**Minimum direct gaps computed for crystals that contain indium**

We calculate the minimum direct gaps of 9 crystals that contain indium with SCAN in VASP 6.6.1, and the following table reports the results. We take the crystal structures from relaxations carried out beforehand with PBEsol. Unlike the other columns, the mean atomic mass requires no calculation, since the formula determines it. The calculations say nothing about whether all of these crystals can be made. Some of them are purely hypothetical.

| crystal | structure | mean atomic mass (u) | minimum direct gap (eV) |
|---|---|---|---|
| Al3InN4 | I4/mmm | 31 | 3.9 |
| Al3InN4 | P4/mmm | 31 | 3.8 |
| Al2GaInO6 | P-6m2 | 33 | 2.6 |
| AlIn2AsP2 | P3m1 | 66 | 1.1 |
| Al5InSb2As4 | Pmm2 | 66 | 0.9 |
| InB2AsN2 | Cm | 40 | 0.7 |
| Al5In2Sb5P2 | Cm | 74 | 0.6 |
| Ga3In2N5 | R3m | 51 | 0.4 |
| Ga2In2As3P | Pm | 78 | 0.4 |

The mean atomic mass and the minimum direct gap largely run against each other: where the mean atomic mass is higher, the minimum direct gap is usually smaller. AlIn2AsP2 and InB2AsN2 depart from the trend. With a mean atomic mass of 66 u, AlIn2AsP2 exceeds InB2AsN2 (40 u), yet the minimum direct gap of AlIn2AsP2, 1.1 eV, is larger than that of InB2AsN2, 0.7 eV. The 6 crystals that contain aluminium have a mean minimum direct gap of 2.1 eV, the others one of 0.5 eV.